### Table of formation energy, band gap and volume per atom for crystals that contain sulfur

The table below gives calculated formation energy, band gap and volume per atom for 12 crystals that contain sulfur, obtained with LDA as implemented in GPAW 26.7.0.

| crystal | structure | formation energy (eV/atom) | band gap (eV) | volume per atom (Å³) |
|---|---|---|---|---|
| K5SCl3 | P-62m | -1.576 | 0.75 | 38.437 |
| HfS2 | P6_3/mmc | -1.495 | 0.00 | 20.375 |
| Ta3SnS6 | P6_3/mcm | -1.215 | 0.00 | 20.048 |
| VS2 | CdI2 type | -1.074 | 0.00 | 15.439 |
| WS2 | P6_3/mmc | -1.046 | 0.82 | 17.099 |
| Zn3CdS4 | Cm | -0.835 | 1.71 | 19.736 |
| Ga2S3 | Cc | -0.755 | 1.66 | 20.631 |
| Co2NiS4 | spinel | -0.735 | 0.00 | 13.564 |
| InCdS2Cl | P2/m | -0.663 | 0.61 | 22.342 |
| In2SeS | P-6m2 | -0.540 | 0.46 | 26.433 |
| WTeS | R3m | -0.522 | 0.51 | 20.244 |
| In4TeSe2S | Fmm2 | -0.371 | 0.00 | 25.743 |

Across these entries, band gap does not follow volume per atom in any obvious way. The values of volume per atom span from 13.564 Å³ (Co2NiS4) up to 38.437 Å³ (K5SCl3). Users should expect the LDA volumes to be slightly smaller than measured, and the densities therefore slightly too high.